Bulk modulus, Young's modulus, linear thermal expansion coefficient at 300 K and Grüneisen parameter for a set of crystals of space group Pm-3m

Given: the bulk modulus, Young's modulus, linear thermal expansion coefficient at 300 K and Grüneisen parameter of 8 crystals of space group Pm-3m, as calculated with PET-OMAD-S in UPET 0.3.1.

| crystal | bulk modulus (GPa) | Young's modulus (GPa) | linear thermal expansion at 300 K (×10⁻⁶/K) | Grüneisen parameter at 300 K |
|---|---|---|---|---|
| CaPb3Te4 | 41.86 | 54.1 | 21.1 | 2.10 |
| Zr4PN3 | 203.74 | 267.7 | 8.6 | 2.04 |
| CaCd3F8 | 102.16 | 84.5 | 18.1 | 1.95 |
| SrCa3Te4 | 33.45 | 57.1 | 20.7 | 1.76 |
| La4AsP3 | 60.57 | 48.4 | 13.2 | 1.76 |
| Y3ScS4 | 100.95 | 114.2 | 10.5 | 1.66 |
| Y3SnC | 84.98 | 157.3 | 8.7 | 1.33 |
| Y3InC | 78.74 | 147.2 | 6.7 | 0.96 |

Crystals with a higher Young's modulus mostly have a smaller linear thermal expansion coefficient at 300 K. SrCa3Te4 breaks this tendency: its Young's modulus is higher than that of La4AsP3 (57.1 GPa against 48.4 GPa), yet its linear thermal expansion coefficient at 300 K is larger (20.7 ×10⁻⁶/K against 13.2 ×10⁻⁶/K). The Young's modulus ranges from 48.4 GPa for La4AsP3 to 267.7 GPa for Zr4PN3. The 3 crystals that contain calcium have a mean Young's modulus of 65.2 GPa, the others one of 147.0 GPa.